## Work function and density of states near the Fermi level of films with (100) faces

The table below covers 8 films with (100) faces. The work function and density of states near the Fermi level in it were calculated with MS2, using GPAW 26.7.0. The structures weren't relaxed again. They had been relaxed with PBE before.

| crystal | crystal structure | film | work function (eV) | DOS within 0.2 eV of the Fermi level (states/eV per atom) |
|---|---|---|---|---|
| ZrAl3(100) | I4/mmm | 6.0 Å | 4.3 | 0.669 |
| ZrPtGe2(100) | Pmn2_1 | 6.2 Å | 4.4 | 0.480 |
| Au3Bi(100) | Pmmn | 9.3 Å | 4.7 | 0.374 |
| InBi(100) | P4/nmm | 14.9 Å | 4.1 | 0.424 |
| LiSc2Ga2(100) | P4/mbm | 6.9 Å | 3.5 | 1.122 |
| Al4CuPt(100) | I422 | 6.1 Å | 4.5 | 0.442 |
| TiGe2(100) | Fddd | 6.3 Å | 4.1 | 0.819 |
| GaBi(100) | P4/nmm | 7.0 Å | 4.3 | 0.551 |

If you sort by density of states near the Fermi level, the work function mostly goes down, so a higher density of states near the Fermi level tends to come with a smaller work function. Not every crystal fits, though. ZrAl3(100) has a density of states near the Fermi level of 0.669 states/eV per atom against 0.424 states/eV per atom for InBi(100), but its work function, at 4.3 eV, is larger than the 4.1 eV of InBi(100).

For density of states near the Fermi level, the two ends are LiSc2Ga2(100) at 1.122 states/eV per atom and Au3Bi(100) at 0.374 states/eV per atom. For the density of states near the Fermi level, the 3 crystals that contain bismuth give a mean of 0.450 states/eV per atom, and all the others a mean of 0.706 states/eV per atom.